For 9 point defects in crystals that contain vanadium, the density of states near the Fermi level and maximum atomic spin moment were obtained from LDA calculations in GPAW and are collected in the following table. The crystal structures had been relaxed beforehand with PBE+D3(BJ).

```
crystal   crystal structure                                              defect  DOS within 0.4 eV of the Fermi level (states/eV per atom)  max. spin moment of an atom (μB)
VW3S8                 P-6m2                                            16.7% Bi                                                      0.299                             0.012
VWS4                  P-6m2                                            6.25% Br                                                      0.318                             0.000
VW2MoS8                P3m1                                            12.5% Sb                                                      0.327                             0.050
VMoSe2S2               P3m1                                              25% Bi                                                      0.406                             0.328
VSbSe4                P-6m2                                              25% Cl                                                      0.410                             0.804
VMoS4                 P-6m2                          In-doped, cell of 24 atoms                                                      0.432                             0.016
VWSe4                 P-6m2                          Nb-doped, cell of 24 atoms                                                      0.498                             0.643
VWSe2S2                P3m1                                              25% As                                                      0.584                             0.359
TaVSe4                P-6m2  6.25% Sb, −0.8% biaxial strain in the (0001) plane                                                      0.701                             0.555
```

A tendency for the density of states near the Fermi level to be higher in crystals whose maximum atomic spin moment is larger can be seen in the table. Contrary to this tendency, VSbSe4 with 25% Cl has a larger maximum atomic spin moment than VWSe2S2 with 25% As (0.804 μB against 0.359 μB), while its density of states near the Fermi level is lower (0.410 states/eV per atom against 0.584 states/eV per atom). Of all entries, VSbSe4 with 25% Cl shows the largest maximum atomic spin moment (0.804 μB) and VWS4 with 6.25% Br the smallest (0.000 μB).